Data set on crystals that contain nickel, with Fermi velocity and maximum atomic spin moment

This entry records Fermi velocity and maximum atomic spin moment of 8 crystals that contain nickel. The values were calculated with LDA, using VASP. The crystal structures had been relaxed with PBE beforehand.

| crystal | structure | mean Fermi velocity (×10⁵ m/s) | max. spin moment of an atom (μB) |
|---|---|---|---|
| NiO | rock salt | 3.982 | 0.00 |
| CoNiSi2 | Pmm2 | 3.216 | 0.07 |
| FeNi3 | Cu3Au type | 2.850 | 2.80 |
| MnCoNiPd | Pmmm | 2.222 | 3.12 |
| CoNi2Mo | F-43m | 1.921 | 0.00 |
| CoNi2Cu | F-43m | 1.694 | 1.62 |
| MnCo2Ni | Pmm2 | 1.649 | 1.69 |
| CoNi2Ru | F-43m | 1.429 | 1.57 |

The data gave no sign of a clear link between Fermi velocity and maximum atomic spin moment.